Here we list 8 crystals of space group Cmmm that contain arsenic together with their density, formation energy and lattice parameter c. The values are results of r2SCAN calculations that we run in the unnamed plane-wave code.

| crystal | density (g/cm³) | formation energy (eV/atom) | c (Å) |
|---|---|---|---|
| ZnGa2As2 | 6.20 | 0.15 | 2.69 |
| Ga2AgAs2 | 6.77 | 0.17 | 2.71 |
| Ga2HgAs2 | 7.82 | 0.12 | 2.76 |
| NbAsO4 | 5.36 | -1.95 | 3.12 |
| Al4SbAs2P | 4.51 | -0.20 | 3.69 |
| NbAsSe4 | 5.42 | -0.31 | 3.72 |
| Na3ScAs2 | 2.45 | -0.57 | 3.73 |
| Al2In2SbAs2P | 5.66 | -0.08 | 3.89 |

The density ranges from 2.45 g/cm³ for Na3ScAs2 to 7.82 g/cm³ for Ga2HgAs2. As a rule, where the density is higher, the formation energy is higher too.

The tendency does not hold for Ga2HgAs2 and ZnGa2As2. With 7.82 g/cm³ against 6.20 g/cm³, Ga2HgAs2 has the higher density, yet its formation energy (0.12 eV/atom) is lower than that of ZnGa2As2 (0.15 eV/atom). A mean density of 6.93 g/cm³ holds for the 3 crystals that contain gallium, against 4.68 g/cm³ for the remaining ones.